Films with (111) faces: mean nearest-neighbour distance and surface energy from calculation

The mean nearest-neighbour distance and surface energy shown for these 10 films with (111) faces are calculated values, obtained with MACE-MPA-0 in MACE 0.3.16.

| crystal | crystal structure | film | mean nearest-neighbour distance (Å) | surface energy (J/m²) |
|---|---|---|---|---|
| Li2O(111) | antifluorite | 13.4 Å | 2.00 | 0.43 |
| Na2O(111) | antifluorite | 19.2 Å | 2.41 | 0.30 |
| AlCo3(111) | Cu3Au type | 4.1 Å | 2.45 | 1.94 |
| Co3Au(111) | Cu3Au type | 4.2 Å | 2.46 | 1.42 |
| Mn(111) | fcc | 18.2 Å | 2.50 | 2.20 |
| Al2Au(111) | antifluorite | 13.9 Å | 2.59 | 0.90 |
| Al3Rh(111) | Cu3Au type | 17.7 Å | 2.67 | 0.84 |
| PdTe2(111) | Pa-3 | 11.4 Å | 2.70 | 0.42 |
| Mg2Ge(111) | antifluorite | 14.7 Å | 2.74 | 0.66 |
| Na2S(111) | antifluorite | 3.8 Å | 2.84 | 0.32 |

At the top stands Mn(111), whose surface energy of 2.20 J/m² is the highest in the table. At the other end lies Na2O(111), at 0.30 J/m². Set against each other, the surface energies and mean nearest-neighbour distances of these crystals scatter without a clear pattern.